We calculated the Young's modulus, elastic constant C33 and elastic constant C11 of 10 crystals of space group P6_3/mmc using PBEsol as implemented in the unnamed plane-wave code, and the results are collected in the following table.

| crystal | Young's modulus (GPa) | C33 (GPa) | C11 (GPa) |
|---|---|---|---|
| CrB2 | 585.6 | 699.5 | 611.2 |
| WB2 | 566.5 | 714.4 | 609.4 |
| MoB2 | 560.3 | 707.6 | 594.5 |
| Nb3AlC2 | 357.4 | 351.8 | 408.8 |
| Ti3AlC2 | 320.2 | 310.9 | 374.6 |
| Ti3InN2 | 295.2 | 309.9 | 348.2 |
| LiLaSi | 102.8 | 84.0 | 122.2 |
| SrPdP | 91.5 | 106.0 | 159.2 |
| Sc2BiP | 64.6 | 127.9 | 90.8 |
| Rb3Cr2Cl9 | 16.8 | 25.1 | 25.4 |

In general, a higher Young's modulus goes along with a higher elastic constant C11 in this set. Not all pairs follow the trend. For LiLaSi, the Young's modulus is higher than for SrPdP (102.8 GPa against 91.5 GPa), while the elastic constant C11 of LiLaSi (122.2 GPa) is lower than that of SrPdP (159.2 GPa). The Young's modulus ranges from 16.8 GPa for Rb3Cr2Cl9 to 585.6 GPa for CrB2.